Worked example with crystals of space group I4/mmm and their mean nearest-neighbour distance, density of states near the Fermi level, density and Fermi velocity

For this exercise we took 11 crystals of space group I4/mmm and calculated their mean nearest-neighbour distance, density of states near the Fermi level, density and Fermi velocity with RPBE, using SIESTA. The results are in the table.

| crystal | mean nearest-neighbour distance (Å) | DOS within 0.2 eV of the Fermi level (states/eV per atom) | density (g/cm³) | mean Fermi velocity (×10⁵ m/s) |
|---|---|---|---|---|
| Al2Ni | 2.5596 | 0.27 | 4.587 | 7.906 |
| Pd2Si | 2.5046 | 0.44 | 8.289 | 7.030 |
| SrN2 | 1.7072 | 0.57 | 3.929 | 4.640 |
| HfH2 | 2.0658 | 0.19 | 11.163 | 4.584 |
| Hf2Ag | 3.0554 | 0.42 | 12.054 | 4.526 |
| TiAl2W | 2.7755 | 0.55 | 7.465 | 4.172 |
| Zr2Au | 3.0212 | 0.52 | 9.647 | 4.132 |
| Pt3W | 2.7813 | 0.71 | 20.338 | 4.104 |
| Zr2Ag | 3.0757 | 0.64 | 7.283 | 4.018 |
| Zr2Cu | 2.8923 | 0.62 | 6.819 | 3.915 |
| LiHf2 | 3.0581 | 0.57 | 9.352 | 3.847 |

The mean nearest-neighbour distance was largest for Zr2Ag at 3.0757 Å and smallest for SrN2 at 1.7072 Å. When we sorted the crystals by Fermi velocity, the mean nearest-neighbour distance mostly went the other way: where the Fermi velocity was higher, the mean nearest-neighbour distance was usually smaller. Not all crystals followed this. Compared with Pt3W, Hf2Ag had a higher Fermi velocity, 4.526 ×10⁵ m/s against 4.104 ×10⁵ m/s, and still a larger mean nearest-neighbour distance, 3.0554 Å against 2.7813 Å. We found a further exception when we compared Al2Ni with SrN2. The Fermi velocity of Al2Ni was higher, at 7.906 ×10⁵ m/s against 4.640 ×10⁵ m/s, while its mean nearest-neighbour distance was larger, at 2.5596 Å against 1.7072 Å. We then looked at a series in which one element moved down its group while the rest stayed the same: Zr2Cu 2.8923 Å, Zr2Ag 3.0757 Å, Zr2Au 3.0212 Å. Here the mean nearest-neighbour distance went up at some steps and down at others. The Fermi velocity alone did not fix the mean nearest-neighbour distance. For example, HfH2 (4.584 ×10⁵ m/s) and Hf2Ag (4.526 ×10⁵ m/s) were very close in Fermi velocity, but their mean nearest-neighbour distance values, 2.0658 Å and 3.0554 Å, were clearly apart.